The following table gathers calculated band gaps for 6 crystals with the fluorite structure. The calculations were performed in GPAW at the PBE0@PBE level. All structures had been relaxed beforehand at the r2SCAN level. The mean atomic mass requires no calculation, being determined by the composition.

| crystal | mean atomic mass (u) | band gap (eV) |
|---|---|---|
| BaH2 | 46.4 | 2.8 |
| HgF2 | 79.5 | 3.8 |
| CaF2 | 26.0 | 10.2 |
| SrH2 | 29.9 | 2.5 |
| ZrO2 | 41.1 | 6.1 |
| HfO2 | 70.2 | 6.4 |

No crystal in the table exceeds CaF2 in band gap (10.2 eV), and none falls below SrH2 (2.5 eV). The band gap does not appear to follow the mean atomic mass in any consistent way here.